# Calculated volume per atom and maximum atomic spin moment across crystals that contain chromium

For 10 crystals that contain chromium, the volume per atom and maximum atomic spin moment listed here were calculated with rVV10, using the unnamed plane-wave code.

| crystal | volume per atom (Å³) | max. spin moment of an atom (μB) |
|---|---|---|
| Cr2Pb2Te5 (P-3m1) | 29.79 | 3.12 |
| CrSiTe3 (R-3) | 28.43 | 3.00 |
| Cr2SiGeS6 (R3) | 19.59 | 2.69 |
| CrTe2 (P-3m1) | 26.67 | 2.67 |
| CrGaS2Br2 (Pmm2) | 23.15 | 2.66 |
| CrPS4 (C2/m) | 20.53 | 2.59 |
| TiCrBr2O2 (Pmm2) | 18.35 | 2.57 |
| CrS2 (CdI2 type) | 17.69 | 2.20 |
| CrS2 (P-3m1) | 17.69 | 2.20 |
| CrCoCuS4 (P222) | 20.12 | 1.47 |

A larger volume per atom is, for the most part, accompanied by a larger maximum atomic spin moment. For CrGaS2Br2, the volume per atom of 23.15 Å³ exceeds the 19.59 Å³ of Cr2SiGeS6, yet its maximum atomic spin moment is smaller, 2.66 μB against 2.69 μB, contrary to the trend. CrCoCuS4 and TiCrBr2O2 likewise run against the tendency, since CrCoCuS4 combines a larger volume per atom (20.12 Å³ versus 18.35 Å³ for TiCrBr2O2) with a maximum atomic spin moment of 1.47 μB, which is smaller than the 2.57 μB found for TiCrBr2O2. The 3 crystals that contain tellurium have a mean volume per atom of 28.30 Å³, the others one of 19.59 Å³.